# Calculated band gaps for crystals that contain iodine

The table below lists band gaps for 11 crystals that contain iodine, calculated with SCAN in GPAW 26.7.0. Structural relaxation was done beforehand with r2SCAN+D3(BJ). The mean atomic mass is not a calculated result. It follows directly from the formula.

```
crystal  structure  mean atomic mass (u)  band gap (eV)
BiI      CsCl type                167.94          0.000
PbI4         P-43m                142.96          0.000
BiI      rock salt                167.94          0.000
BiI       P6_3/mmc                167.94          0.000
BiI           C2/m                167.94          0.650
SnPbI6          R3                135.91          0.917
GeI4         P-43m                116.05          1.158
SnI4         P-43m                125.26          1.181
SiI4         P-43m                107.14          2.135
ZrI4         P-43m                119.76          2.857
SiI3          C2/m                102.20          3.009
```

For SiI4 2.135 eV, GeI4 1.158 eV, SnI4 1.181 eV, PbI4 0.000 eV, only one element changes, moving down a group, but the band gap does not follow a single direction. There is a tendency for the mean atomic mass to go down as the band gap goes up, with some exceptions. Compare BiI (C2/m) and PbI4: band gap 0.650 eV and 0.000 eV, mean atomic mass 167.94 u and 142.96 u. Here the crystal with the larger band gap has the higher mean atomic mass, against the trend. Among the 4 crystals that contain bismuth, the mean band gap is 0.163 eV, compared with 1.608 eV for the remaining ones.